# Computed volume per atom and elastic constant C44, crystals of three elements

Below are volume per atom and elastic constant C44 of 17 crystals of three elements. All values come from MACE-MPA-0 calculations run in MACE.

```
crystal,volume per atom (Å³),C44 (GPa)
ZnBe3O4 (I-42m),8.2,143.82
TiTaC2 (P4/mmm),10.7,200.77
TiMnN (I-4m2),11.4,87.50
Ga3AlN4 (P3m1),11.4,85.57
Al2Ni3Cu (P-6m2),11.9,36.88
Fe4Ni4Ir (I4/mmm),11.9,112.02
TaCr3Si4 (R3),13.5,88.44
LiFePt2 (P4/mmm),13.8,86.08
CeLuO3 (P3m1),14.1,60.71
YAlN2 (P-6m2),14.3,107.61
PdPt3Si4 (I4mm),14.3,71.46
Pt6SiGe2 (P-6),15.5,42.47
K2Si2O5 (I4_1/a),16.8,29.92
HfTaSi2 (P4/mmm),17.7,39.53
LiSnPb (P6_3/mmc),27.0,4.78
CaHf2Pb2 (P4/nmm),28.4,25.67
ZrGe5Sn4 (R3m),29.3,3.38
```

The elastic constant C44 is highest for TiTaC2 and lowest for ZrGe5Sn4, at 200.77 GPa and 3.38 GPa. Crystals with a higher elastic constant C44 mostly have a smaller volume per atom. The comparison between YAlN2 and Al2Ni3Cu breaks the pattern. The elastic constant C44 is 107.61 GPa for YAlN2 and 36.88 GPa for Al2Ni3Cu, but the volume per atom of YAlN2, 14.3 Å³, is larger than the 11.9 Å³ found for Al2Ni3Cu.